## Single layers: effective hole mass and mean nearest-neighbour distance

Values for effective hole mass and mean nearest-neighbour distance of 16 single layers come from PBEsol calculations run in GPAW 26.7.0.

```
crystal     hole mass (mₑ)  mean nearest-neighbour distance (Å)
GeSb2Te3Se            0.24                                 2.89
CaCl2                 3.09                                 2.73
CuSbBr4               0.94                                 2.70
PtTe2                 0.46                                 2.67
Hf2Se3S               0.17                                 2.61
Zr2Se3S               0.17                                 2.60
GeSnSe4               0.37                                 2.59
Zr4Se3S5              0.20                                 2.57
W2TeSe3               0.47                                 2.55
W3TeSe5               0.46                                 2.54
Mo3TeSe5              0.68                                 2.53
Ti2Se3S               0.37                                 2.48
AlSe                  0.76                                 2.46
ZrPtS4                1.06                                 2.44
As5P                  0.11                                 2.42
SiAs                  0.32                                 2.36
```

The effective hole mass ranges from 0.11 mₑ for As5P to 3.09 mₑ for CaCl2. The effective hole mass says little about the mean nearest-neighbour distance here.